The entries of the following table give the lattice parameter a and elastic constant C11 of 6 crystals of space group P6_3mc that contain carbon, as computed with r2SCAN in VASP.

| crystal | a (Å) | C11 (GPa) |
|---|---|---|
| SiC | 3.08 | 523.8 |
| Si2GeC3 | 3.13 | 487.6 |
| Si2SnC3 | 3.24 | 392.2 |
| Si2PbC3 | 3.28 | 349.8 |
| SiSnC2 | 3.33 | 348.7 |
| SnC | 3.57 | 274.0 |

The two ends of the range in lattice parameter a are marked by SnC, with 3.57 Å, and by SiC, with 3.08 Å. A crystal that stands first when the table is sorted by lattice parameter a stands last when it is sorted by elastic constant C11, and the same reversal holds for every other position. A steady rise of the lattice parameter a is seen in Si2GeC3 3.13 Å, Si2SnC3 3.24 Å, Si2PbC3 3.28 Å, a series whose members differ only in one element taken from successive rows of the same group.